### Calculated formation energy, shear modulus and maximum zone-centre phonon frequency without LO shift of crystals of space group Pm-3m

The table below gives the formation energy, shear modulus and maximum zone-centre phonon frequency without LO shift for 17 crystals of space group Pm-3m, all of them calculated with PBE in VASP 6.6.1.

```
crystal   formation energy (eV/atom)  shear modulus (GPa)  max. phonon at Γ, no LO shift (cm⁻¹)
Ba3CdF8                       -3.434                12.09                                   326
CsK3Cl4                       -1.953                 7.89                                   157
Na4Br3Cl                      -1.687                12.17                                   153
Sr3SnO                        -1.514                35.51                                   236
Ca3PI3                        -1.486                19.69                                   186
ScAl3N4                       -1.242               183.19                                   691
K8Te3Se                       -1.044                 7.12                                   140
K8SeO3                        -0.982                 6.49                                   227
SrCo3O4                       -0.780                26.69                                   600
Sc3InC                        -0.699                82.06                                   433
Ca3GeAs                       -0.516                18.85                                   304
CeB6                          -0.515               118.51                                  1302
Ba3CaH8                       -0.464                19.82                                   959
BaB6                          -0.409               130.11                                  1110
PdCu3N                         0.111                59.71                                   574
Ti3AlSi                        0.120                49.60                                   602
Fe3HgC                         0.200                52.31                                   572
```

I observe a general tendency for the shear modulus to be higher in crystals whose maximum zone-centre phonon frequency without LO shift is higher, with some exceptions. I find a departure from this tendency in Ba3CaH8 and Sc3InC. The maximum zone-centre phonon frequency without LO shift is 959 cm⁻¹ for Ba3CaH8 and 433 cm⁻¹ for Sc3InC, so it is higher for Ba3CaH8, yet the shear modulus of Ba3CaH8, 19.82 GPa, is lower than the 82.06 GPa of Sc3InC.